Gathered in the table are 14 crystals that contain copper, together with their density, minimum direct gap and mean nearest-neighbour distance as calculated with SIESTA using PBE+D3(BJ).

```
crystal,structure,density (g/cm³),minimum direct gap (eV),mean nearest-neighbour distance (Å)
Li2CuBr3,P-3m1,4.5,2.41,2.68
LiCuBr2,P-4m2,4.4,2.03,2.51
Na2CuBr3,P-3m1,4.2,1.76,2.82
Cs3CuO,P6_3/mmc,4.3,1.40,3.02
LuCuIN,P3m1,7.9,1.39,2.19
BaCuTeF,P4/nmm,6.4,1.16,2.67
CuCl,wurtzite,4.2,1.07,2.31
AlInCu2S4,I-4,4.2,1.03,2.31
CuBr,zinc blende,5.2,0.96,2.45
GaCuCl4,C2/m,3.6,0.80,2.42
AlCuF4,Cmmm,3.8,0.62,1.89
InCuO2,P6_3/mmc,6.2,0.59,1.94
InCuO2,R-3m,6.2,0.56,1.94
Cu2ZnSnS4,I-4,4.6,0.25,2.32
```

In most of these crystals a larger minimum direct gap is matched by a larger mean nearest-neighbour distance, although this holds as a tendency rather than a rule. One pair that goes against it is LuCuIN and CuBr. Although LuCuIN has the larger minimum direct gap, 1.39 eV compared with 0.96 eV, its mean nearest-neighbour distance of 2.19 Å is smaller than the 2.45 Å of CuBr.